Crystals that contain gold, calculated density, mean nearest-neighbour distance and maximum zone-centre phonon frequency without LO shift

Below are the density, mean nearest-neighbour distance and maximum zone-centre phonon frequency without LO shift of 9 crystals that contain gold. The values come from PBE+D3 calculations done in CP2K 2026.2, not from measurement. Unlike the other columns, the mean atomic mass is simply worked out from the formula.

| crystal | density (g/cm³) | mean atomic mass (u) | mean nearest-neighbour distance (Å) | max. phonon at Γ, no LO shift (cm⁻¹) |
|---|---|---|---|---|
| Li7Au2N3 (R-3m) | 5.859 | 40.4 | 2.026 | 795.70 |
| Li3Au (Fm-3m) | 6.396 | 54.4 | 2.638 | 415.70 |
| SrAuSi3 (I4mm) | 6.428 | 73.8 | 2.653 | 361.83 |
| LiAu (CsCl type) | 12.054 | 102.0 | 2.633 | 377.38 |
| Cs2InAuBr6 (Fm-3m) | 5.092 | 105.7 | 3.011 | 150.38 |
| AuSbSeS (R3m) | 6.290 | 107.4 | 2.435 | 379.16 |
| Ga2Au (antifluorite) | 9.806 | 112.1 | 2.645 | 153.07 |
| BaAu2Se2 (I4/mmm) | 9.531 | 137.8 | 2.913 | 146.93 |
| RbAu (CsCl type) | 6.976 | 141.2 | 3.521 | 76.27 |

As a rule, the maximum zone-centre phonon frequency without LO shift tends to be lower where the mean nearest-neighbour distance is larger. An example that does not fit is Li3Au, whose mean nearest-neighbour distance (2.638 Å) is larger than that of LiAu (2.633 Å), although its maximum zone-centre phonon frequency without LO shift (415.70 cm⁻¹) is higher than that of LiAu (377.38 cm⁻¹). Of all entries, Li7Au2N3 has the highest maximum zone-centre phonon frequency without LO shift (795.70 cm⁻¹), while RbAu has the lowest (76.27 cm⁻¹).